The table below lists 7 crystals that contain zinc. For each crystal it gives the band gap, effective electron mass, formation energy and effective hole mass. All values were calculated with LDA in SIESTA 5.4.2.

| crystal | structure | band gap (eV) | electron mass (mₑ) | formation energy (eV/atom) | hole mass (mₑ) |
|---|---|---|---|---|---|
| Zn3GaInO6 | R3m | 1.25 | 0.197 | -2.011 | 1.00 |
| Zn4CdSe2S3 | R3m | 1.39 | 0.136 | -0.701 | 0.34 |
| ZnCdSe2 | P-4m2 | 0.83 | 0.072 | -0.535 | 0.18 |
| Zn2PI | P3m1 | 0.89 | 0.181 | -0.308 | 0.25 |
| Cs2Zn3TeN2 | P6/mmm | 0.80 | 0.219 | -0.303 | 0.66 |
| Rb2Zn3TeN2 | P6/mmm | 0.83 | 0.199 | -0.301 | 0.60 |
| Zn5HgTe6 | P3m1 | 0.67 | 0.066 | -0.222 | 0.22 |

Now compare the effective hole mass with the effective electron mass. Crystals with a larger effective hole mass mostly have a larger effective electron mass as well. This is a tendency, not a strict rule. Here is one exception. The effective hole mass of Zn3GaInO6 is 1.00 mₑ, and that of Cs2Zn3TeN2 is 0.66 mₑ. So Zn3GaInO6 has the larger effective hole mass. But the effective electron mass of Zn3GaInO6 is smaller: 0.197 mₑ, compared with 0.219 mₑ for Cs2Zn3TeN2.